Calculated net spin moment per atom, degree of spin polarisation near the Fermi level, formation energy and density of states near the Fermi level of crystals of three elements

The table lists the net spin moment per atom, degree of spin polarisation near the Fermi level, formation energy and density of states near the Fermi level of 9 crystals of three elements. All values were calculated with rVV10 in VASP 6.6.1.

| crystal | structure | net moment per atom (μB) | degree of spin polarisation (%) | formation energy (eV/atom) | DOS within 0.2 eV of the Fermi level (states/eV per atom) |
|---|---|---|---|---|---|
| CoSBr | Pmmn | 0.0 | 17.46 | -0.58 | 0.3 |
| ZrMoSe4 | P2/m | 0.1 | 0.51 | -0.77 | 0.6 |
| Zr2MoSe6 | C2/m | 0.2 | 24.58 | -0.94 | 0.5 |
| ReSbBr | P-6m2 | 0.2 | 19.68 | 0.47 | 1.0 |
| Pt2MoS6 | C2/m | 0.2 | 69.16 | -0.44 | 0.3 |
| ReTeSe | P-3m1 | 0.2 | 27.93 | 0.14 | 0.8 |
| CrGa2S4 | P-3m1 | 0.5 | 50.04 | -0.71 | 0.6 |
| CrCuBr4 | P2/m | 0.5 | 87.48 | -0.81 | 0.5 |
| Cr2Pb2Te5 | P-3m1 | 0.7 | 62.67 | -0.14 | 0.3 |

In most cases, a higher degree of spin polarisation near the Fermi level goes with a larger net spin moment per atom. Pt2MoS6 and CrGa2S4 go against this trend. The degree of spin polarisation near the Fermi level of Pt2MoS6 is higher (69.16 % against 50.04 %). Yet its net spin moment per atom is smaller: 0.2 μB against 0.5 μB.